### Lattice parameter b, Young's modulus, longitudinal speed of sound and band gap across a set of crystals of space group Cmm2 that contain selenium

The table below lists the lattice parameter b, Young's modulus, longitudinal speed of sound and band gap of 6 crystals of space group Cmm2 that contain selenium, all calculated with PBE in VASP.

| crystal | b (Å) | Young's modulus (GPa) | longitudinal speed of sound (km/s) | band gap (eV) |
|---|---|---|---|---|
| Zn3CdTe2Se2 | 8.62 | 55 | 3.74 | 0.6 |
| MgZn2CdTe2Se2 | 8.71 | 48 | 3.73 | 0.9 |
| ZnCd3Te2Se2 | 8.94 | 42 | 3.41 | 0.5 |
| Mg2ZnCdTe2Se2 | 8.84 | 42 | 3.75 | 1.2 |
| Mg3CdTe2Se2 | 8.91 | 38 | 3.81 | 1.5 |
| CdHg3Te2Se2 | 9.13 | 35 | 2.82 | 0.0 |

In most cases, the crystal with the higher longitudinal speed of sound also has the larger band gap. The tendency does not hold for Zn3CdTe2Se2 and MgZn2CdTe2Se2. The longitudinal speed of sound of Zn3CdTe2Se2 is higher, 3.74 km/s against 3.73 km/s, but its band gap, 0.6 eV, is smaller than that of MgZn2CdTe2Se2, 0.9 eV. The band gap is largest for Mg3CdTe2Se2, at 1.5 eV, and smallest for CdHg3Te2Se2, at 0.0 eV. As a rule, PBE gives band gaps that are smaller than those found in measurements.